# Films with (100) faces: computed mean nearest-neighbour distance and surface energy

The table below lists the mean nearest-neighbour distance and surface energy of 13 films with (100) faces, calculated with PET-OMat-S in UPET.

| crystal | crystal structure | film | mean nearest-neighbour distance (Å) | surface energy (J/m²) |
|---|---|---|---|---|
| Rh2Ru5(100) | C2/m | 4.4 Å | 2.52 | 2.581 |
| CaPd2P2(100) | I4/mmm | 4.1 Å | 2.40 | 0.839 |
| Ba4In2Te2S5(100) | P4/mbm | 12.7 Å | 2.76 | 0.347 |
| NiRuGe2(100) | Pmn2_1 | 9.4 Å | 2.40 | 1.414 |
| CrNi3(100) | I4/mmm | 6.9 Å | 2.44 | 2.608 |
| GeO2(100) | rutile | 8.9 Å | 1.87 | 0.834 |
| CoNiB2(100) | Pmn2_1 | 8.9 Å | 1.94 | 2.702 |
| MnAs(100) | Pnma | 10.8 Å | 2.41 | 1.600 |
| NbVO4(100) | P-42_1m | 7.0 Å | 1.93 | 0.929 |
| Ni2SiGe(100) | Pmn2_1 | 10.1 Å | 2.30 | 1.515 |
| CuBiTeO(100) | P4/nmm | 4.1 Å | 2.29 | 0.245 |
| Co3Ag(100) | Pmmn | 8.2 Å | 2.46 | 1.561 |
| AlCu(100) | C2/m | 8.6 Å | 2.58 | 0.774 |

The values of mean nearest-neighbour distance show no clear dependence on surface energy here. The smallest mean nearest-neighbour distance is obtained for GeO2(100) (1.87 Å) and the largest mean nearest-neighbour distance for Ba4In2Te2S5(100) (2.76 Å). CaPd2P2(100) and GeO2(100) have almost the same surface energy (0.839 J/m² and 0.834 J/m²), but clearly differ in mean nearest-neighbour distance (2.40 Å and 1.87 Å).